Below are 10 crystals of three elements. Their density and minimum direct gap come from calculations with PBEsol in VASP.

```json
[
  {"crystal": "TaBiO4", "structure": "Pmn2_1", "density (g/cm³)": 9.005, "minimum direct gap (eV)": 2.703},
  {"crystal": "MgHfN2", "structure": "R-3m", "density (g/cm³)": 8.677, "minimum direct gap (eV)": 2.284},
  {"crystal": "Sn2Sb2O7", "structure": "Fd-3m", "density (g/cm³)": 6.782, "minimum direct gap (eV)": 2.232},
  {"crystal": "SrZn3O4", "structure": "R-3m", "density (g/cm³)": 6.414, "minimum direct gap (eV)": 1.470},
  {"crystal": "Ta2Te2Se9", "structure": "Fdd2", "density (g/cm³)": 6.376, "minimum direct gap (eV)": 0.515},
  {"crystal": "Cd3PbSe4", "structure": "R3m", "density (g/cm³)": 5.849, "minimum direct gap (eV)": 1.038},
  {"crystal": "Ba2MgO3", "structure": "P-3m1", "density (g/cm³)": 5.800, "minimum direct gap (eV)": 2.289},
  {"crystal": "Cs2PtC2", "structure": "P-3m1", "density (g/cm³)": 5.707, "minimum direct gap (eV)": 1.212},
  {"crystal": "AlBN2", "structure": "Pca2_1", "density (g/cm³)": 3.490, "minimum direct gap (eV)": 4.314},
  {"crystal": "Na3Li2F5", "structure": "R-3m", "density (g/cm³)": 2.786, "minimum direct gap (eV)": 6.806}
]
```

Na3Li2F5 has the largest minimum direct gap in the table, at 6.806 eV. Ta2Te2Se9 has the smallest minimum direct gap, at 0.515 eV. We see no clear link between the density and the minimum direct gap here.